# Table of mean nearest-neighbour distance and density for crystals of space group P4/mmm that contain platinum

This table holds the mean nearest-neighbour distance and density that I calculated for 10 crystals of space group P4/mmm that contain platinum. The calculations were done with PW91 in SIESTA 5.4.2. The mean atomic mass is not a result of the calculations. It follows directly from the formula.

```
crystal   mean nearest-neighbour distance (Å)  mean atomic mass (u)  density (g/cm³)
AlCu9Pt2                                 2.60                 82.42            10.75
TiCu9Pt2                                 2.62                 84.16            10.80
Cu9Pt2Rh                                 2.62                 88.75            11.53
LaZnPt2                                  2.84                148.61            12.55
ZnCdPt2                                  2.72                141.99            14.67
Cu2PtW                                   2.66                126.50            14.80
PtWMo2                                   2.80                142.71            15.07
PtRh                                     2.76                149.00            16.63
Ta2PtW                                   2.81                185.20            18.10
AuPt                                     2.85                196.03            19.23
```

Of all the crystals, AuPt has the largest mean nearest-neighbour distance, at 2.85 Å, and AlCu9Pt2 has the smallest, at 2.60 Å. Crystals with a larger mean nearest-neighbour distance mostly have a higher mean atomic mass as well. LaZnPt2 and PtRh are an exception. LaZnPt2 has the larger mean nearest-neighbour distance (2.84 Å against 2.76 Å). Yet its mean atomic mass is lower, at 148.61 u against 149.00 u.